The table below lists the distance to the site's neighbours and change in volume per atom of 10 point defects in crystals that contain arsenic, all calculated at the PET-OMat-S+D3(BJ) level with UPET.

```json
[
  {"crystal": "As2Te3", "crystal structure": "R-3m", "defect": "Si-doped, cell of 35 atoms", "mean distance to neighbours (Å)": 2.7898, "change in volume (%)": -0.779},
  {"crystal": "GaIn7As8", "crystal structure": "Pm", "defect": "14.3% Sn", "mean distance to neighbours (Å)": 2.6641, "change in volume (%)": 1.170},
  {"crystal": "Al2SbAs", "crystal structure": "Cm", "defect": "16.7% Ge", "mean distance to neighbours (Å)": 2.6543, "change in volume (%)": 0.955},
  {"crystal": "Al4B2Sb3As3", "crystal structure": "P3m1", "defect": "Te-doped, cell of 36 atoms", "mean distance to neighbours (Å)": 2.6455, "change in volume (%)": 0.189},
  {"crystal": "Al2Ga3InAs6", "crystal structure": "P3m1", "defect": "Cd-doped, cell of 48 atoms", "mean distance to neighbours (Å)": 2.5872, "change in volume (%)": 0.714},
  {"crystal": "GaInAs2", "crystal structure": "P-4m2", "defect": "25% Ge", "mean distance to neighbours (Å)": 2.5574, "change in volume (%)": -0.164},
  {"crystal": "Ga5BAs6", "crystal structure": "P3m1", "defect": "Ge-doped, cell of 48 atoms", "mean distance to neighbours (Å)": 2.4380, "change in volume (%)": 2.124},
  {"crystal": "Ga2AsP", "crystal structure": "Pmn2_1", "defect": "Si-doped, cell of 32 atoms", "mean distance to neighbours (Å)": 2.3637, "change in volume (%)": 0.606},
  {"crystal": "GaAs", "crystal structure": "wurtzite", "defect": "5.56% C", "mean distance to neighbours (Å)": 2.0410, "change in volume (%)": -3.512},
  {"crystal": "AsPO4", "crystal structure": "Pnma", "defect": "V-doped, cell of 48 atoms", "mean distance to neighbours (Å)": 1.7408, "change in volume (%)": 1.325}
]
```

As far as these crystals are concerned, the change in volume per atom and the distance to the site's neighbours seem to vary independently. Of the crystals in the table, Ge-doped Ga5BAs6 has the largest change in volume per atom, at 2.124 %, and GaAs with 5.56% C the smallest, at −3.512 %.